**Computed maximum atomic spin moment and maximum gap near the Fermi level of carbon-doped crystals**

Here are 10 carbon-doped crystals with their maximum atomic spin moment and maximum gap near the Fermi level. None of these numbers were measured. They come from PBE calculations run in SIESTA 5.4.2. A separate method, PBEsol, was used earlier to relax the crystal structures.

| crystal | crystal structure | defect | max. spin moment of an atom (μB) | max. gap near the Fermi level (eV) |
|---|---|---|---|---|
| AlN | zinc blende | C-doped, cell of 54 atoms | 0.42 | 2.5 |
| Y2GaN3 | P3m1 | C-doped, cell of 24 atoms | 0.47 | 0.6 |
| MgZnSi2N4 | Pc | C-doped, cell of 32 atoms | 0.49 | 2.7 |
| NaNO2 | Imm2 | C-doped, cell of 32 atoms | 0.53 | 1.3 |
| P3N5 | Imm2 | C-doped, cell of 32 atoms | 0.57 | 1.7 |
| TiSi2Ge3N8 | Pm | C-doped, cell of 42 atoms | 0.61 | 0.9 |
| MgGeN2 | Pna2_1 | C-doped, cell of 32 atoms | 0.65 | 1.8 |
| Si3N4 | P6_3/m | C-doped, cell of 42 atoms | 0.67 | 2.7 |
| Si2GeN4 | Pm | C-doped, cell of 28 atoms | 0.70 | 2.5 |
| Sn3N4 | P6_3/m | C-doped, cell of 28 atoms | 0.78 | 0.2 |

Group the crystals by whether they contain silicon. The 4 that do have a mean maximum gap near the Fermi level of 2.2 eV. The others have 1.4 eV. There is no obvious pattern between the maximum atomic spin moment and the maximum gap near the Fermi level in these data.